Distance to the site's neighbours and substitution energy across a set of point defects in crystals that contain magnesium

The table below lists the distance to the site's neighbours and substitution energy of 13 point defects in crystals that contain magnesium. All values were calculated with PBEsol in VASP.

```
crystal	crystal structure	defect	mean distance to neighbours (Å)	substitution energy (eV)
MgZn2	P6_3/mmc	Cd-doped, cell of 36 atoms	3.0483	0.466
MgCu4Sn	F-43m	Sb-doped, cell of 24 atoms	2.9417	0.340
MgIBr	–	Te-doped, sheet, cell of 36 atoms	2.8721	2.365
MgAgSb	I-4m2	S-doped, +1.2% biaxial strain in the (001) plane, cell of 24 atoms	2.7633	0.255
Mg2AsH	P4/mmm	Ge-doped, cell of 32 atoms	2.7564	1.371
Mg2Cd4TeSe5	P3m1	Al-doped, cell of 48 atoms	2.5327	1.802
MgCd3S4	R3m	Au-doped, cell of 32 atoms	2.4735	3.994
Mg2Zn2Se3S	P3m1	P-doped, cell of 32 atoms	2.4415	3.148
MgZnSe2	P3m1	P-doped, −0.8% biaxial strain in the (0001) plane, cell of 36 atoms	2.3723	2.280
MgHfTiO5	C2/m	La-doped, cell of 48 atoms	2.3460	4.082
MgAl2O4	R3m	Si-doped, cell of 28 atoms	1.9340	3.821
MgZn5O6	P3m1	Ga-doped, cell of 36 atoms	1.8902	-0.267
MgZnO2	P3m1	Al-doped, cell of 36 atoms	1.8052	-2.563
```

It is natural to ask whether the substitution energy and the distance to the site's neighbours are linked. For the crystals in this table, there is no clear sign that they are.

For these defects, which are all neutral, the energies are based on exchanging atoms with the pure elements.